**Maximum shift of a host atom and outward shift of the neighbours of point defects in crystals that contain germanium**

For 17 point defects in crystals that contain germanium, the maximum shift of a host atom and outward shift of the neighbours were calculated with Tersoff using LAMMPS 22 Jul 2025, and the results are given below.

| crystal | crystal structure | defect | max. shift of a host atom (Å) | mean outward shift of neighbours (Å) |
|---|---|---|---|---|
| SiGe | R3m | Ge-on-Si antisite (next to 1 Ge and 3 Si), +0.5% biaxial strain in the (0001) plane, cell of 32 atoms | 0.03 | 0.03 |
| SiGe7 | Amm2 | Si-on-Ge antisite (site 2 of 5), cell of 32 atoms | 0.03 | -0.03 |
| Si7Ge3 | Cm | Ge-on-Si antisite (site 4 of 7), cell of 30 atoms | 0.03 | 0.03 |
| Si5Ge3 | Pmm2 | Ge-on-Si antisite (next to 2 Ge and 2 Si), +1.5% biaxial strain in the (001) plane, cell of 32 atoms | 0.04 | 0.03 |
| Si5Ge | Imm2 | Si-on-Ge antisite, cell of 30 atoms | 0.04 | -0.03 |
| Si7Ge5 | P3m1 | Ge-on-Si antisite (site 2 of 7), cell of 36 atoms | 0.04 | 0.03 |
| Si6Ge | R3m | Si-on-Ge antisite (site 2 of 2), cell of 42 atoms | 0.04 | -0.03 |
| Si3Ge2 | R3m | Si-on-Ge antisite (site 1 of 4), cell of 40 atoms | 0.04 | -0.03 |
| SiGe11 | Cm | Ge vacancy (site 7 of 11), cell of 23 atoms | 0.12 | 0.09 |
| SiGe15 | P3m1 | Ge vacancy (site 3 of 15), cell of 47 atoms | 0.14 | 0.13 |
| SiGe3 | C2/m | Ge vacancy (site 2 of 3), cell of 31 atoms | 0.18 | 0.13 |
| Si7Ge | Pm | Ge vacancy, cell of 31 atoms | 0.22 | 0.19 |
| Si11Ge | Pmm2 | Si vacancy (site 6 of 7), cell of 23 atoms | 0.27 | 0.24 |
| Si2Ge | P3m1 | Si vacancy (site 6 of 8), cell of 47 atoms | 0.84 | 0.18 |
| Ge | P4_32_12 | Ge vacancy (site 1 of 2), cell of 23 atoms | 0.91 | 0.46 |
| SiGe2 | P3m1 | Ge vacancy (next to 1 Ge and 3 Si), cell of 23 atoms | 2.49 | -0.63 |
| Si3Ge | P3m1 | Si vacancy (site 4 of 9), cell of 47 atoms | 2.55 | -0.63 |

No clear relation between maximum shift of a host atom and outward shift of the neighbours was seen in this table.